# Calculated electron affinity and band gap of films with (11-20) faces that contain antimony

We calculate the electron affinity and band gap of 9 films with (11-20) faces that contain antimony with SCAN, using VASP 6.6.1, and collect the results in the table below. Before these calculations, we relax the crystal structures with r2SCAN.

| crystal | crystal structure | film | electron affinity (eV) | band gap (eV) |
|---|---|---|---|---|
| Ga2SbAs(11-20) | P3m1 | 10.6 Å | 4.03 | 0.92 |
| AlGa2Sb2As(11-20) | P3m1 | 8.5 Å | 4.00 | 0.94 |
| Al2GaSb3(11-20) | P3m1 | 6.5 Å | 4.82 | 0.18 |
| InAlSb2(11-20) | P3m1 | 8.9 Å | 3.90 | 1.17 |
| InSb(11-20) | wurtzite | 9.2 Å | 3.82 | 1.08 |
| GaInSb2(11-20) | R3m | 9.1 Å | 3.99 | 0.70 |
| Al4Sb3As(11-20) | R3m | 10.7 Å | 4.36 | 0.78 |
| AlGa2Sb3(11-20) | P3m1 | 8.8 Å | 4.00 | 0.79 |
| Al2InSb3(11-20) | P3m1 | 8.9 Å | 4.00 | 0.97 |

Among the crystals, Al2GaSb3(11-20) reaches the largest electron affinity with 4.82 eV, while InSb(11-20) shows the smallest electron affinity with 3.82 eV. Crystals with a larger electron affinity mostly have a smaller band gap. A comparison of Ga2SbAs(11-20) and GaInSb2(11-20) runs against this tendency. Ga2SbAs(11-20) has the larger electron affinity of the two (4.03 eV against 3.99 eV), while its band gap (0.92 eV) is larger than that of GaInSb2(11-20) (0.70 eV). The mean electron affinity is 3.93 eV among the 4 crystals that contain indium and 4.24 eV among the others.